Outward shift of the neighbours and gap between filled and empty levels of tellurium vacancies in crystals that contain tellurium

Unnamed-code calculations with r2SCAN+rVV10 gave the outward shift of the neighbours and gap between filled and empty levels of the 13 tellurium vacancies in crystals that contain tellurium in the table.

```
crystal        crystal structure                                                      defect  mean outward shift of neighbours (Å)  gap between filled and empty levels (eV)
ScGe2SbTe5                  P3m1                 Te vacancy (next to 3 Sc), cell of 35 atoms                                   0.1                                       0.0
PdPtTe4                   P2_1/c  Te vacancy (next to 1 Pd, 2 Pt and 1 Te), cell of 23 atoms                                   0.0                                       0.0
Mo2Te3Se                    P3m1                  Te vacancy (site 3 of 3), cell of 23 atoms                                   0.0                                       0.0
Zr3Te2S                      R32                                Te vacancy, cell of 23 atoms                                  -0.1                                       0.0
WMoTe3S                     P3m1                  Te vacancy (site 3 of 3), cell of 23 atoms                                  -0.1                                       0.0
GeSb2Te2Se2                  R3m                  Te vacancy (3-fold site), cell of 27 atoms                                  -0.1                                       0.2
GeBi4Te7                   P-3m1                  Te vacancy (site 1 of 4), cell of 35 atoms                                  -0.2                                       0.5
Zn3Te2Se                   I-4m2                                Te vacancy, cell of 29 atoms                                  -0.2                                       1.8
WMo3Te7Se                   P3m1                  Te vacancy (site 7 of 7), cell of 35 atoms                                  -0.2                                       0.4
Ge2SnSb6Te9S3                 Cm                  Te vacancy (site 6 of 6), cell of 41 atoms                                  -0.3                                       0.0
MgZn2Cd2Te5                  R3m        Te vacancy (next to 1 Mg and 3 Zn), cell of 29 atoms                                  -0.3                                       1.4
MgZn2Te3                    Imm2        Te vacancy (next to 2 Mg and 2 Zn), cell of 29 atoms                                  -0.3                                       2.0
In4TeSeS2                   P3m1                                Te vacancy, cell of 31 atoms                                  -0.3                                       0.6
```

- Mean gap between filled and empty levels: 1.7 eV for the 3 crystals that contain zinc, 0.2 eV for the remaining ones.
- A larger outward shift of the neighbours generally goes with a smaller gap between filled and empty levels here, though not in every case.
- The tendency fails for the Te vacancy in GeSb2Te2Se2 compared with the Te vacancy in Ge2SnSb6Te9S3. Its outward shift of the neighbours is larger (-0.1 Å against -0.3 Å), but its gap between filled and empty levels is larger (0.2 eV against 0.0 eV).
- The same deviation occurs for the Te vacancy in Zn3Te2Se and the Te vacancy in In4TeSeS2. With -0.2 Å against -0.3 Å, the Te vacancy in Zn3Te2Se has the larger outward shift of the neighbours, yet its gap between filled and empty levels of 1.8 eV is larger than the 0.6 eV of the Te vacancy in In4TeSeS2.